**Band gap, surface energy and ionisation energy for a set of films that contain lanthanum**

The table below gives calculated values of the band gap, surface energy and ionisation energy for 7 films that contain lanthanum. All calculations used PBE as implemented in the unnamed code.

```
crystal,crystal structure,film,band gap (eV),surface energy (J/m²),ionisation energy (eV)
La2AlFeO6(11-20),R-3,5.5 Å,0.445,0.810,4.394
La2NiSnO6(010),P2_1/c,8.7 Å,0.721,0.983,4.804
LaAgSO(100),P4/nmm,4.1 Å,1.430,0.622,4.783
LaAgO2(11-20),P6_3/mmc,5.8 Å,2.076,0.688,3.921
NaLaSeO(11-20),R3m,4.0 Å,2.588,0.325,4.830
LaGaO3(11-20),R-3c,5.6 Å,2.857,0.782,5.780
LiLaTiO4(100),P4/nmm,7.5 Å,2.976,0.757,5.173
```

Of all entries, LaGaO3(11-20) has the highest ionisation energy (5.780 eV) and LaAgO2(11-20) the lowest (3.921 eV). With few exceptions, the band gap is larger where the ionisation energy is higher. One departure from this trend involves La2NiSnO6(010) and LaAgO2(11-20): although the ionisation energy of La2NiSnO6(010) is higher (4.804 eV versus 3.921 eV), its band gap, 0.721 eV, is smaller than that of LaAgO2(11-20), 2.076 eV. The ionisation energy hardly distinguishes LaAgSO(100) (4.783 eV) from NaLaSeO(11-20) (4.830 eV), but the band gap does, at 1.430 eV and 2.588 eV.